This table records the change in volume per atom, density of states near the Fermi level and distance to the site's neighbours calculated for 16 gallium-doped crystals that contain molybdenum. The unnamed code was used with r2SCAN throughout.

```
crystal     crystal structure                      defect  change in volume (%)  DOS within 0.4 eV of the Fermi level (states/eV per atom)  mean distance to neighbours (Å)
Mo3Sn                   Pm-3n  Ga-doped, cell of 32 atoms                 -1.09                                                       0.54                           2.7807
WMoSi2Ge2                Cmmm  Ga-doped, cell of 36 atoms                 -0.03                                                       0.17                           2.6717
TiAl4Mo                  Amm2  Ga-doped, cell of 36 atoms                 -0.02                                                       0.57                           2.8085
K2RuMoO6               P4/mmm  Ga-doped, cell of 40 atoms                  0.01                                                       0.30                           1.9989
NbAl10Mo                  R-3  Ga-doped, cell of 48 atoms                  0.02                                                       0.21                           2.8084
Al5Mo                    R-3c  Ga-doped, cell of 48 atoms                  0.03                                                       0.24                           2.7876
Al10WMo                  P312  Ga-doped, cell of 48 atoms                  0.05                                                       0.18                           2.7837
Al2Mo                    Cmmm  Ga-doped, cell of 54 atoms                  0.06                                                       0.61                           2.7607
W3MoSi8                  Cmmm  Ga-doped, cell of 36 atoms                  0.45                                                       0.14                           2.6410
Mo5Si3                 I4/mcm  Ga-doped, cell of 32 atoms                  0.56                                                       0.60                           2.5997
TiMoSi                   Ima2  Ga-doped, cell of 24 atoms                  0.68                                                       0.70                           2.5818
TiNb2MoSi8               C222  Ga-doped, cell of 24 atoms                  0.69                                                       0.35                           2.8444
WMoSi2C4                 P3m1  Ga-doped, cell of 32 atoms                  1.04                                                       0.38                           2.0165
MoSiC2                 P6_3mc  Ga-doped, cell of 32 atoms                  1.07                                                       0.40                           2.0233
MoSiC                    I4mm  Ga-doped, cell of 27 atoms                  2.73                                                       0.51                           2.5777
Mo3B2                  P4/mbm  Ga-doped, cell of 30 atoms                  2.82                                                       0.50                           2.1365
```

Of the crystals in the table, Ga-doped TiMoSi had the highest density of states near the Fermi level, at 0.70 states/eV per atom, and Ga-doped W3MoSi8 the lowest, at 0.14 states/eV per atom. Sorting the crystals by change in volume per atom did not bring the densities of states near the Fermi level into any clear order. Of the crystals in the table, 4 contain tungsten. Their density of states near the Fermi level averaged 0.22 states/eV per atom, whereas the others averaged 0.46 states/eV per atom.